**Computed band gap and formation energy for a set of crystals of space group P4/mmm that contain fluorine**

Each row of the table is one of 13 crystals of space group P4/mmm that contain fluorine, with its band gap and formation energy as obtained from PBEsol calculations in GPAW.

```json
[
  {"crystal": "RbKZn2F6", "band gap (eV)": 3.658, "formation energy (eV/atom)": -2.542},
  {"crystal": "TaTeF2", "band gap (eV)": 0.000, "formation energy (eV/atom)": -1.662},
  {"crystal": "TaO2F", "band gap (eV)": 1.467, "formation energy (eV/atom)": -2.872},
  {"crystal": "NbSF2", "band gap (eV)": 0.000, "formation energy (eV/atom)": -2.060},
  {"crystal": "SrMgF4", "band gap (eV)": 5.713, "formation energy (eV/atom)": -3.564},
  {"crystal": "SrZnF4", "band gap (eV)": 3.954, "formation energy (eV/atom)": -2.955},
  {"crystal": "Rb5PF2", "band gap (eV)": 0.000, "formation energy (eV/atom)": -1.344},
  {"crystal": "SrCaF4", "band gap (eV)": 6.870, "formation energy (eV/atom)": -3.924},
  {"crystal": "Cs2NaBiF6", "band gap (eV)": 3.156, "formation energy (eV/atom)": -2.595},
  {"crystal": "RbNaMg2F6", "band gap (eV)": 6.506, "formation energy (eV/atom)": -3.218},
  {"crystal": "TaNbS2F4", "band gap (eV)": 0.000, "formation energy (eV/atom)": -2.041},
  {"crystal": "RbKMg2F6", "band gap (eV)": 7.112, "formation energy (eV/atom)": -3.274},
  {"crystal": "Cs2BrF", "band gap (eV)": 4.299, "formation energy (eV/atom)": -2.142}
]
```

The formation energy mostly runs against the band gap, so that a larger band gap tends to come with a lower formation energy. This does not hold for Cs2BrF and TaO2F. Although Cs2BrF has the larger band gap of the two (4.299 eV against 1.467 eV), its formation energy is higher, at -2.142 eV/atom against -2.872 eV/atom. The 3 crystals that contain strontium have a mean formation energy of -3.481 eV/atom, against -2.375 eV/atom for the rest. Looking at the formation energy column, Rb5PF2 comes out on top with -1.344 eV/atom and SrCaF4 at the bottom with -3.924 eV/atom.